# Crystals with the cubic perovskite structure: Young's modulus, transverse speed of sound and mean nearest-neighbour distance

Calculated with PET-OMat-S in UPET 0.3.1, the Young's modulus, transverse speed of sound and mean nearest-neighbour distance of 16 crystals with the cubic perovskite structure are listed here.

\begin{tabular}{lrrr}
\hline
crystal & Young's modulus (GPa) & transverse speed of sound (km/s) & mean nearest-neighbour distance (Å) \\
\hline
RbSnBr3 & 22 & 1.5 & 3.1817 \\
CsCdBr3 & 30 & 1.6 & 3.0436 \\
BaPbO3 & 155 & 2.8 & 2.3562 \\
CsMgF3 & 92 & 2.8 & 2.3034 \\
KMnF3 & 73 & 3.0 & 2.3080 \\
SnPbO3 & 201 & 3.0 & 2.2346 \\
SrRuO3 & 160 & 3.1 & 2.1492 \\
KTiH3 & 68 & 3.4 & 2.1704 \\
KCuH3 & 98 & 3.5 & 2.0162 \\
NdNiO3 & 235 & 3.5 & 2.0686 \\
KMgF3 & 106 & 3.8 & 2.1942 \\
LiTaO3 & 262 & 4.0 & 2.1440 \\
SrZrO3 & 223 & 4.1 & 2.2596 \\
BaTiO3 & 256 & 4.2 & 2.1838 \\
KTaO3 & 298 & 4.2 & 2.1802 \\
LaAlO3 & 311 & 4.4 & 2.0629 \\
\hline
\end{tabular}

RbSnBr3 has the largest mean nearest-neighbour distance in the table, 3.1817 Å. The smallest belongs to KCuH3, with 2.0162 Å. A larger mean nearest-neighbour distance tends to go with a lower transverse speed of sound, with some exceptions. SrZrO3 and SrRuO3 go against this tendency. The mean nearest-neighbour distance of SrZrO3 is 2.2596 Å and that of SrRuO3 is 2.1492 Å, but the transverse speed of sound of SrZrO3, 4.1 km/s, is higher than that of SrRuO3, 3.1 km/s. CsMgF3 and SrZrO3 have nearly the same mean nearest-neighbour distance, 2.3034 Å and 2.2596 Å, but clearly different transverse speeds of sound, 2.8 km/s and 4.1 km/s.